Using UPET 0.3.1 at the PET-MAD-S 1.6 level, the mean nearest-neighbour distances were computed for 14 crystals of space group P-31m, and the table below reports them. No calculation is needed for the mean atomic mass, since it follows from the formula alone.

| crystal | mean atomic mass (u) | mean nearest-neighbour distance (Å) |
|---|---|---|
| BaSb2O6 | 52.98 | 2.082 |
| SrBi2O6 | 66.84 | 2.162 |
| CdAs2O6 | 39.81 | 1.888 |
| PbSb2O6 | 60.75 | 2.067 |
| NbMoN2 | 54.22 | 2.201 |
| Li2HfF6 | 34.04 | 2.004 |
| PbAs2O6 | 50.34 | 1.921 |
| Zr10Al6O | 64.13 | 2.635 |
| Cd2BiAsS6 | 70.11 | 2.508 |
| SrSb2O6 | 47.46 | 2.061 |
| SrAs2O6 | 37.05 | 1.915 |
| CaSb2O6 | 42.18 | 2.043 |
| Nb2C | 65.94 | 2.192 |
| Nb5MoN6 | 53.71 | 2.222 |

Across the table, crystals with a larger mean nearest-neighbour distance mostly have a higher mean atomic mass as well, although the link is not strict. The comparison between Nb5MoN6 and SrBi2O6 departs from this pattern, since Nb5MoN6 has the larger mean nearest-neighbour distance, 2.222 Å against 2.162 Å, while its mean atomic mass is lower, 53.71 u against 66.84 u. The mean nearest-neighbour distance grows steadily through the series SrAs2O6 1.915 Å, SrSb2O6 2.061 Å, SrBi2O6 2.162 Å, where one element is replaced by the next one down its group. Of the crystals in the table, Zr10Al6O has the largest mean nearest-neighbour distance, at 2.635 Å, and CdAs2O6 the smallest mean nearest-neighbour distance, at 1.888 Å.